# Calculated band gaps for crystals of the CdI2 type

This report covers 10 crystals of the CdI2 type. Their band gaps were obtained from LDA (VWN) calculations carried out with FLEUR. Before these calculations, the structures had already been relaxed with PBE+D3(BJ). The mean atomic mass is included for reference and is simply worked out from the formula of each crystal.

```
crystal  mean atomic mass (u)  band gap (eV)
SiTe2                      94          0.000
CrBr2                      71          0.000
PtS2                       86          0.000
TiTe2                     101          0.000
TiS2                       37          0.000
ZrS2                       52          0.516
VI2                       102          0.616
VBr2                       70          0.682
VCl2                       41          0.732
MgI2                       93          3.331
```

Along the series VCl2 0.732 eV, VBr2 0.682 eV, VI2 0.616 eV, only one element changes, moving down a group of the periodic table, and the band gap falls at each step. Knowing the mean atomic mass of a crystal in this table tells you little about its band gap. SiTe2 and MgI2 have almost the same mean atomic mass, 94 u and 93 u, but their band gap differs clearly, 0.000 eV against 3.331 eV.